Table of films with (110) faces with computed density of states near the Fermi level, work function and net spin moment per atom

Here we have 6 films with (110) faces. Their density of states near the Fermi level, work function and net spin moment per atom were computed with PBE, using CP2K.

```
crystal            crystal structure                     film  DOS within 0.2 eV of the Fermi level (states/eV per atom)  work function (eV)  net moment per atom (μB)
MnGa(110)                     P4/mmm                    9.6 Å                                                        0.6                4.67                     1.481
Fe(110)                            –  10 Å, Fe at the surface                                                        1.0                4.68                     2.520
MnO(110)                   rock salt                    4.7 Å                                                        0.5                3.32                     2.347
Fe2CoAu(110)                    Pmmm                    8.7 Å                                                        1.0                4.70                     1.863
Mn3Cu2Pt5Sb5(110)                  –  11 Å, Cu at the surface                                                        0.4                4.67                     0.844
Mn3Pt5Re2Sb5(110)                  –  11 Å, Re at the surface                                                        0.5                4.75                     1.072
```

The net spin moment per atom and the density of states near the Fermi level tend to go up together: where the net spin moment per atom is larger, the density of states near the Fermi level is mostly higher as well. Look at MnO(110) and MnGa(110) to see that the rule is not strict: MnO(110) has a larger net spin moment per atom (2.347 μB against 1.481 μB), but a lower density of states near the Fermi level (0.5 states/eV per atom against 0.6 states/eV per atom).